The table below lists the mean nearest-neighbour distance and formation energy of 10 crystals that contain cadmium, as they were calculated with PET-OMat-S in UPET.

```
crystal               mean nearest-neighbour distance (Å)  formation energy (eV/atom)
Cd7Ge (P4/mmm)                                     3.1445                       0.060
Mg3Cd (P6_3/mmc)                                   3.1183                      -0.076
Cd4TeSe3 (Pm-3m)                                   2.9277                      -0.407
Cd3HgTe4 (Cm)                                      2.8711                      -0.382
Cd2Ge (antifluorite)                               2.8654                       0.112
Cd2SbCl (P3m1)                                     2.8013                      -0.394
Cd3HgSe4 (Pc)                                      2.6908                      -0.514
Cd3Hg3SeS5 (Cm)                                    2.5904                      -0.387
Zn3CdSe2S2 (Cmm2)                                  2.4333                      -0.711
CdZnS2 (P-4m2)                                     2.4242                      -0.716
```

- As a tendency, the mean nearest-neighbour distance increased along with the formation energy across the table.
- An exception was found in Cd2Ge and Mg3Cd. Although the formation energy was higher for Cd2Ge (0.112 eV/atom) than for Mg3Cd (-0.076 eV/atom), the mean nearest-neighbour distance of Cd2Ge was smaller: 2.8654 Å against 3.1183 Å.
- The values of the mean nearest-neighbour distance spanned the range between CdZnS2, with 2.4242 Å, and Cd7Ge, with 3.1445 Å.